### Crystals with the rock-salt structure: minimum direct gap and mean nearest-neighbour distance

This table holds calculated minimum direct gap and mean nearest-neighbour distance for 12 crystals with the rock-salt structure. The method is optB86b-vdW, and the program is VASP. Mean atomic mass comes straight from the formula, not from the calculations.

```
crystal  minimum direct gap (eV)  mean nearest-neighbour distance (Å)  mean atomic mass (u)
MgO                         4.79                               2.1106                    20
AlN                         5.68                               2.0283                    20
LiCl                        6.50                               2.5469                    21
CaO                         4.00                               2.3985                    28
KF                          6.23                               2.6632                    29
ZnO                         2.16                               2.1512                    41
RbH                         2.89                               2.9710                    43
YN                          0.56                               2.4394                    51
RbF                         5.81                               2.8121                    52
SrS                         2.89                               3.0038                    60
CsF                         5.71                               2.9914                    76
SrSe                        2.74                               3.1198                    83
```

Crystals with a higher mean atomic mass mostly have a larger mean nearest-neighbour distance too. LiCl and ZnO are one counterexample. The mean atomic mass of ZnO (41 u) is higher than that of LiCl (21 u), but the mean nearest-neighbour distance of ZnO (2.1512 Å) is smaller than that of LiCl (2.5469 Å). The mean nearest-neighbour distance rises steadily down the group: KF 2.6632 Å, RbF 2.8121 Å, CsF 2.9914 Å.